Calculated band gap, elastic constant C44 and longitudinal speed of sound for a set of crystals that contain beryllium

The table below collects the band gap, elastic constant C44 and longitudinal speed of sound of 11 crystals that contain beryllium, all of which were calculated at the PBEsol level with VASP 6.6.1.

```
crystal              band gap (eV)  C44 (GPa)  longitudinal speed of sound (km/s)
BeO (zinc blende)            6.667        213                               11.82
Be2B (antifluorite)          0.000        133                               12.17
BeCuS2 (P-4m2)               0.000         53                                6.21
ZnBe3Se2S2 (R3m)             1.601         42                                6.13
Be4CdTe5 (I-4m2)             1.632         37                                4.26
BeMoO4 (I-4)                 4.011         36                                7.09
Be3CdSeS3 (P3m1)             2.083         32                                5.90
ZnBeTeS (R3m)                0.775         30                                4.76
ZnBeCdSe3 (P3m1)             1.066         22                                4.27
Be3Cd3Se5S (P3m1)            1.053         18                                4.29
Na2Be2SbAs (P-6m2)           0.662         16                                4.77
```

No consistent connection between the band gap and the elastic constant C44 emerges from these data.